We calculated the net spin moments per atom of 15 crystals that contain oxygen with HSE06 in the unnamed code. The results are collected in the table below. The crystal structures were relaxed beforehand with a different method, PBE. Only the mean atomic mass does not come from the calculations. It is computed from the formula. Some of these crystals exist only on paper. Calculations like these do not show which of them can be made.

```
crystal               net moment per atom (μB)  mean atomic mass (u)
Mn2Bi2Se2O3 (I4/mmm)                     1.111                 81.53
FeBiSO2 (P4mm)                           0.000                 65.78
VSn11O24 (Pmm2)                          0.023                 48.35
ZnCuSn2O6 (R3)                           0.100                 46.23
Cu2SnO4 (spinel)                         0.287                 44.26
Zn5CoO6 (Cm)                             0.250                 40.15
TiVMn2O6 (R3)                            0.100                 30.47
V2MnCuO7 (C2)                            0.364                 30.21
VMn2AlO6 (R3)                            1.000                 28.38
Mg3Cu2O5 (Immm)                          0.200                 28.00
TiV3O8 (Pmm2)                            0.250                 27.39
MgCoO3 (R-3)                             0.200                 26.25
MgMnO3 (R-3)                             0.600                 25.45
VP2O7 (P2_1)                             0.100                 22.49
VMnB2O6 (R-3)                            0.600                 22.35
```

The mean atomic mass does not follow the net spin moment per atom in any clear way for these crystals. The largest net spin moment per atom in the table belongs to Mn2Bi2Se2O3 (1.111 μB), and the smallest to FeBiSO2 (0.000 μB). Averaged over the 6 crystals that contain manganese, the net spin moment per atom is 0.629 μB. Averaged over the rest, it is 0.157 μB.